**Comparing longitudinal speed of sound and mean nearest-neighbour distance across crystals of space group Pmn2_1**

All of the numbers in the following table come from calculations with PET-MAD-S 1.6, run in UPET. They give the longitudinal speed of sound and mean nearest-neighbour distance of 16 crystals of space group Pmn2_1.

```
crystal,longitudinal speed of sound (km/s),mean nearest-neighbour distance (Å)
CsRbBa2I6,2.171,3.52
HgCdTe2,2.918,2.84
In2TeS,2.949,2.63
LiBiPCl,2.952,2.55
CdHgS2,3.538,2.55
CuAg2Sn,3.557,2.83
BaSrF4,4.223,2.52
Ga2InSbAsP,4.401,2.48
IrBiS,4.415,2.50
TiPtGe2,4.474,2.57
OsBiP,4.739,2.47
PtIrSi2,5.013,2.40
ZrHfSi2,5.702,2.57
TiPdSi2,5.783,2.53
NbMoS4,6.141,2.38
TiNbO4,8.119,1.97
```

- In most cases, the crystal with the larger mean nearest-neighbour distance of a pair is also the one whose longitudinal speed of sound is lower, so one property tends to fall as the other rises.
- An exception can be found in ZrHfSi2 and Ga2InSbAsP. With 2.57 Å, ZrHfSi2 has a larger mean nearest-neighbour distance than Ga2InSbAsP with 2.48 Å, yet its longitudinal speed of sound (5.702 km/s) is higher than the longitudinal speed of sound of Ga2InSbAsP (4.401 km/s).
- LiBiPCl and ZrHfSi2 are close in mean nearest-neighbour distance, at 2.55 Å and 2.57 Å, but they differ clearly in longitudinal speed of sound, which is 2.952 km/s for LiBiPCl and 5.702 km/s for ZrHfSi2.
- Reading down the column, we find that the mean nearest-neighbour distance is largest for CsRbBa2I6, at 3.52 Å, and smallest for TiNbO4, at 1.97 Å.

We should add that calculations alone do not show whether all of these crystals can be made. Several of them are so far purely theoretical.